### Calculated values of density, volume per atom and band gap for crystals with the half-Heusler structure that contain selenium

The table collects the calculated density, volume per atom and band gap of 6 crystals with the half-Heusler structure that contain selenium, obtained with r2SCAN as implemented in GPAW.

```
crystal,density (g/cm³),volume per atom (Å³),band gap (eV)
ZrSeO,5.837,17.66,1.263
ScRhSe,6.744,18.62,0.000
LiAgSe,5.416,19.81,0.310
NaLiSe,2.684,22.46,3.151
KNaSe,2.426,32.18,2.561
CsNaSe,3.200,40.63,1.965
```

The volume per atom is largest for CsNaSe (40.63 Å³) and smallest for ZrSeO (17.66 Å³). Across the table, a larger volume per atom mostly coincides with a lower density. One deviation is seen for ScRhSe compared with ZrSeO: the volume per atom is larger for ScRhSe (18.62 Å³) than for ZrSeO (17.66 Å³), whereas the density of ScRhSe (6.744 g/cm³) is higher than that of ZrSeO (5.837 g/cm³). Despite more room per atom, ScRhSe is the denser of the two. The reason is the mean atomic mass, which is 75.61 u for ScRhSe and only 62.06 u for ZrSeO. When the table is divided into the 3 crystals that contain sodium and the others, mean volumes per atom of 31.76 Å³ and 18.70 Å³ are found, respectively.